**Computed mean nearest-neighbour distance, maximum zone-centre phonon frequency without LO shift and minimum optical phonon frequency for crystals of space group Immm**

Using PET-OMat-S as implemented in UPET, we obtain the mean nearest-neighbour distance, maximum zone-centre phonon frequency without LO shift and minimum optical phonon frequency of 10 crystals of space group Immm, shown in the table.

| crystal | mean nearest-neighbour distance (Å) | max. phonon at Γ, no LO shift (cm⁻¹) | min. optical phonon at Γ (cm⁻¹) |
|---|---|---|---|
| TaNb2C3 | 2.23 | 608.7 | 118.0 |
| Y4InN5 | 2.42 | 547.3 | 83.5 |
| Co2NiCuSn2 | 2.55 | 238.7 | 82.4 |
| Hf4TiB5 | 2.37 | 562.8 | 78.5 |
| ZrNbSi2 | 2.65 | 370.7 | 63.4 |
| MgZr2TiBi2 | 2.99 | 282.8 | 50.1 |
| Y3Ga8 | 2.66 | 268.9 | −41.4 |
| AlIn5As6 | 2.88 | 253.2 | −91.9 |
| GaIn2As2P | 2.69 | 206.0 | −125.7 |
| ZnPb2S3 | 2.70 | 231.9 | −126.2 |

With 118.0 cm⁻¹, TaNb2C3 tops the table in minimum optical phonon frequency, and ZnPb2S3 comes last with −126.2 cm⁻¹. Crystals with a higher minimum optical phonon frequency tend to have a smaller mean nearest-neighbour distance, although the trend is not strict. Compared with GaIn2As2P, MgZr2TiBi2 has a higher minimum optical phonon frequency (50.1 cm⁻¹ against −125.7 cm⁻¹) but a larger mean nearest-neighbour distance (2.99 Å against 2.69 Å), contrary to the trend.

The table lists imaginary phonon frequencies with a negative sign. Where one appears, the structure is not stable in this form.